Electron mean free path at 300 K, phonon-limited resistivity at 300 K, c-axis product of resistivity and mean free path and density of states near the Fermi level for a set of crystals that contain cobalt

Listed below are 12 crystals that contain cobalt with their electron mean free path at 300 K, phonon-limited resistivity at 300 K, c-axis product of resistivity and mean free path and density of states near the Fermi level. The values were calculated in the unnamed plane-wave code at the PBEsol level.

| crystal | electron mean free path at 300 K (nm) | resistivity from phonons at 300 K (μΩ cm) | c-axis product of resistivity and mean free path (×10⁻¹⁶ Ω m²) | DOS within 0.2 eV of the Fermi level (states/eV per atom) |
|---|---|---|---|---|
| LaCo2Ge2 (I4/mmm) | 7.26 | 20.38 | 8.743 | 0.89 |
| NbCo2Ru (P4/mmm) | 5.54 | 16.30 | 5.508 | 1.02 |
| Al4Co (I4/m) | 9.36 | 14.97 | 8.543 | 0.47 |
| NbCo2Rh (P4/mmm) | 10.08 | 10.77 | 8.679 | 0.86 |
| Al3CoCu (P3m1) | 25.25 | 6.61 | 24.198 | 0.27 |
| CoW (P4/mmm) | 11.60 | 7.35 | 8.878 | 0.61 |
| CoRu2 (P-62m) | 3.79 | 25.02 | 5.888 | 1.18 |
| AlCo2W (P4/mmm) | 16.23 | 9.35 | 13.716 | 0.45 |
| CoTe (NiAs type) | 5.97 | 18.26 | 9.147 | 0.79 |
| HfAlCoRh (P4mm) | 8.66 | 26.06 | 30.171 | 0.53 |
| Al3Co2Ru (P4/mmm) | 30.51 | 6.91 | 19.475 | 0.43 |
| TaAlCoPt (P4mm) | 10.32 | 15.61 | 18.505 | 0.56 |

No crystal in the table had a c-axis product of resistivity and mean free path above that of HfAlCoRh, which was 30.171 ×10⁻¹⁶ Ω m², or below that of NbCo2Ru, which was 5.508 ×10⁻¹⁶ Ω m². Where the c-axis product of resistivity and mean free path was larger, the density of states near the Fermi level was usually lower. One counterexample was CoTe, whose c-axis product of resistivity and mean free path of 9.147 ×10⁻¹⁶ Ω m² was larger than that of Al4Co, at 8.543 ×10⁻¹⁶ Ω m². Its density of states near the Fermi level, 0.79 states/eV per atom, was nevertheless higher than the 0.47 states/eV per atom found for Al4Co. Of the crystals in the table, 6 contain aluminium. Their c-axis product of resistivity and mean free path averaged 19.101 ×10⁻¹⁶ Ω m², whereas the others averaged 7.807 ×10⁻¹⁶ Ω m². Similar c-axis products of resistivity and mean free path did not mean similar densities of states near the Fermi level. Al4Co and NbCo2Rh had c-axis products of resistivity and mean free path of 8.543 ×10⁻¹⁶ Ω m² and 8.679 ×10⁻¹⁶ Ω m² but densities of states near the Fermi level of 0.47 states/eV per atom and 0.86 states/eV per atom.